Calculated elastic constant C11, elastic constant C44, elastic constant C13 and density for elemental crystals

Below are 7 elemental crystals. Their elastic constant C11, elastic constant C44, elastic constant C13 and density come from r2SCAN calculations carried out in VASP.

| crystal | C11 (GPa) | C44 (GPa) | C13 (GPa) | density (g/cm³) |
|---|---|---|---|---|
| La (P6_3/mmc) | 44.0 | 12 | 9.3 | 6.163 |
| Sc (hcp) | 99.0 | 24 | 28.7 | 2.991 |
| Ag (P6_3/mmc) | 140.3 | 28 | 75.7 | 10.329 |
| Cd (I4/mmm) | 50.3 | 29 | 41.3 | 8.388 |
| Au (I4/mmm) | 141.0 | 31 | 145.7 | 18.415 |
| Zr (P6/mmm) | 171.5 | 42 | 46.5 | 6.547 |
| Si (I4_1/amd) | 165.9 | 67 | 70.9 | 3.066 |

The highest density belongs to Au, at 18.415 g/cm³. The lowest belongs to Sc, at 2.991 g/cm³. Comparing any two crystals, the one with the higher density usually has the higher elastic constant C13 too. Cd and Si go against this tendency: Cd has the higher density (8.388 g/cm³ against 3.066 g/cm³), yet its elastic constant C13, 41.3 GPa, is lower than that of Si, 70.9 GPa.